Effective hole mass and formation energy of crystals of space group R-3m that contain chlorine

In this table, 6 crystals of space group R-3m that contain chlorine appear with their effective hole mass and formation energy. None of the numbers were measured. All were calculated with PBEsol in SIESTA.

```
crystal,hole mass (mₑ),formation energy (eV/atom)
Na2HCl,1.9,-1.0945
KICl2,1.2,-1.3213
RbICl2,1.2,-1.3754
Ca2PCl,0.7,-1.8007
Li4BrCl3,0.8,-1.9495
Cs3RbI3Cl,0.8,-1.9675
```

Of all entries, Na2HCl has the highest formation energy (-1.0945 eV/atom) and Cs3RbI3Cl the lowest (-1.9675 eV/atom). A larger effective hole mass usually goes with a higher formation energy in this table, with some exceptions. For Cs3RbI3Cl and Ca2PCl the tendency is reversed: effective hole mass 0.8 mₑ against 0.7 mₑ, formation energy -1.9675 eV/atom against -1.8007 eV/atom, so Cs3RbI3Cl has the larger effective hole mass but the lower formation energy.